Table of defect formation energy and outward shift of the neighbours for arsenic vacancies in crystals that contain arsenic

We calculated defect formation energy and outward shift of the neighbours for 7 arsenic vacancies in crystals that contain arsenic. The method was PBE. The program was VASP 6.6.1. The results are listed below.

```
crystal     crystal structure                                                      defect  defect formation energy (eV)  mean outward shift of neighbours (Å)
CoNiSi2As2                R3m  As vacancy (next to 3 Co, 1 Ni and 6 Si), cell of 23 atoms                         1.105                                  −0.1
WMoAsP3                    Cm                                As vacancy, cell of 35 atoms                         1.352                                   0.0
Ba2As2Se5                P2_1                  As vacancy (site 1 of 4), cell of 35 atoms                         1.671                                   0.3
Ti2GaAs3                P-6m2                  As vacancy (6-fold site), cell of 23 atoms                         3.228                                   0.1
GaAl3As4                   Pm                  As vacancy (site 7 of 8), cell of 31 atoms                         3.768                                  −0.2
Al8As5P3                   Cm                  As vacancy (site 1 of 5), cell of 31 atoms                         3.801                                  −0.2
Al6Sb2As3P                 Cm                  As vacancy (site 2 of 3), cell of 35 atoms                         3.956                                  −0.3
```

The defect formation energy ranges from 1.105 eV for the As vacancy in CoNiSi2As2 to 3.956 eV for the As vacancy in Al6Sb2As3P. A higher defect formation energy tends to go with a smaller outward shift of the neighbours.

Compare the As vacancy in Ba2As2Se5 with the As vacancy in CoNiSi2As2. The defect formation energy of the As vacancy in Ba2As2Se5, 1.671 eV, is higher than the 1.105 eV of the As vacancy in CoNiSi2As2. The outward shift of the neighbours of the As vacancy in Ba2As2Se5, 0.3 Å, is larger than the −0.1 Å of the As vacancy in CoNiSi2As2. This goes against the tendency. For the 3 crystals that contain aluminium, the defect formation energy averages 3.842 eV. For all others it averages 1.839 eV.